Crystals of the WC type and their calculated lattice parameter c and minimum optical phonon frequency

Calculated values of the lattice parameter c and minimum optical phonon frequency are reported for 16 crystals of the WC type. SevenNet was used throughout, with SevenNet-0 as the method. The mean atomic mass was obtained from the formula and not from the calculations.

```
crystal  c (Å)  min. optical phonon at Γ (cm⁻¹)  mean atomic mass (u)
HfTe     3.990                           136.32                   153
AgPt     4.810                            53.32                   151
RhW      4.423                            86.72                   143
RuW      4.487                            67.79                   142
HfSe     3.686                           138.52                   129
WP       3.192                           221.43                   107
AgPd     4.664                            63.61                   107
HfS      3.458                           183.29                   105
WN       2.910                           303.32                    99
WC       2.849                           402.24                    98
TaN      2.900                           422.85                    97
NiPd     4.211                            93.49                    83
AlAg     4.382                           111.92                    67
NbP      3.331                           253.36                    62
MoN      2.851                           213.68                    55
TiAl     4.757                           137.00                    37
```

A tendency for the lattice parameter c to be smaller in crystals whose minimum optical phonon frequency is higher can be seen in the table. Contrary to this tendency, TiAl has a higher minimum optical phonon frequency than RhW (137.00 cm⁻¹ against 86.72 cm⁻¹), while its lattice parameter c is larger (4.757 Å against 4.423 Å). Likewise, WN has a higher minimum optical phonon frequency than MoN (303.32 cm⁻¹ and 213.68 cm⁻¹, respectively), yet the lattice parameter c of WN is larger (2.910 Å compared with 2.851 Å). The minimum optical phonon frequency ranges from 53.32 cm⁻¹ for AgPt to 422.85 cm⁻¹ for TaN. In the series HfS 183.29 cm⁻¹, HfSe 138.52 cm⁻¹, HfTe 136.32 cm⁻¹, only one element changes, moving down a group of the periodic table, and the minimum optical phonon frequency decreases at each step. The mean minimum optical phonon frequency amounts to 313.28 cm⁻¹ for the 3 crystals that contain nitrogen and to 149.92 cm⁻¹ for the others.